# Crystals of space group Imm2: formation energy, density and mean nearest-neighbour distance

Calculations with MACE-MPA-0+D3(BJ) in MACE 0.3.16 gave the formation energy, density and mean nearest-neighbour distance of 16 crystals of space group Imm2 shown in the table. The mean atomic mass is not a calculated result. It follows from the chemical formula.

| crystal | mean atomic mass (u) | formation energy (eV/atom) | density (g/cm³) | mean nearest-neighbour distance (Å) |
|---|---|---|---|---|
| SiGeO4 | 27 | -2.329 | 2.4 | 1.65 |
| ZnHg4Te5 | 151 | -0.147 | 7.4 | 2.76 |
| LuTaO4 | 70 | -3.402 | 9.0 | 2.00 |
| P3N5 | 20 | -0.427 | 3.7 | 1.67 |
| SiGeSn2O8 | 39 | -2.080 | 6.1 | 1.87 |
| Al2BSbAs2 | 56 | -0.078 | 4.4 | 2.25 |
| WMo3Se8 | 92 | -0.676 | 7.5 | 2.53 |
| LaScAl2O6 | 33 | -3.479 | 5.4 | 1.96 |
| ZnBe6CdO8 | 22 | -2.307 | 4.2 | 1.66 |
| In5Sb2As2P | 100 | -0.111 | 5.5 | 2.64 |
| HfAl2PbO6 | 54 | -2.840 | 8.3 | 1.97 |
| SrHfAl2O6 | 42 | -3.311 | 6.7 | 1.96 |
| YScAl2O6 | 28 | -3.487 | 4.8 | 1.94 |
| ZrSiO4 | 31 | -3.039 | 2.1 | 1.71 |
| YScInN3 | 48 | -1.254 | 6.3 | 2.29 |
| Hf3Ge3N8 | 62 | -0.830 | 8.8 | 1.99 |

The largest mean nearest-neighbour distance in the table is that of ZnHg4Te5 (2.76 Å), the smallest that of SiGeO4 (1.65 Å). The data show a general tendency for mean nearest-neighbour distance to increase as mean atomic mass increases. Hf3Ge3N8 and YScInN3 do not follow this tendency. The mean atomic mass of Hf3Ge3N8 is higher (62 u vs. 48 u), yet its mean nearest-neighbour distance is smaller than that of YScInN3 (1.99 Å vs. 2.29 Å). Whether each crystal can be synthesised is not determined by calculations of this kind, and some of them are hypothetical.